A table of c-axis phonon-limited resistivity at 300 K and elastic constant C44 for crystals of space group P4/mmm

Here we have 13 crystals of space group P4/mmm, and for each one the c-axis phonon-limited resistivity at 300 K and elastic constant C44 were calculated with PBEsol, using the unnamed plane-wave code.

| crystal | c-axis phonon-limited resistivity at 300 K (μΩ cm) | C44 (GPa) |
|---|---|---|
| Al3Ni2Ru | 14.4 | 116.81 |
| Ta5Mo3 | 13.0 | 43.94 |
| Al3Ag | 6.3 | 40.27 |
| Cu2RuMo | 90.9 | 135.97 |
| TiAl5Ir | 24.7 | 71.49 |
| AlRh2W | 5.9 | 178.37 |
| NiRu | 11.6 | 197.52 |
| TaNbSi4 | 12.7 | 191.63 |
| Ta2VMo3 | 6.0 | 52.78 |
| HfTiC2 | 17.0 | 169.49 |
| Ti5Ir3 | 118.4 | 116.61 |
| TiAlW2 | 8.5 | 79.03 |
| Ti2RuMo | 10.8 | 75.21 |

If you run down the column, Ti5Ir3 has the highest c-axis phonon-limited resistivity at 300 K at 118.4 μΩ cm, and AlRh2W has the lowest at 5.9 μΩ cm. In this table the c-axis phonon-limited resistivity at 300 K and the elastic constant C44 don't show any clear relation to each other.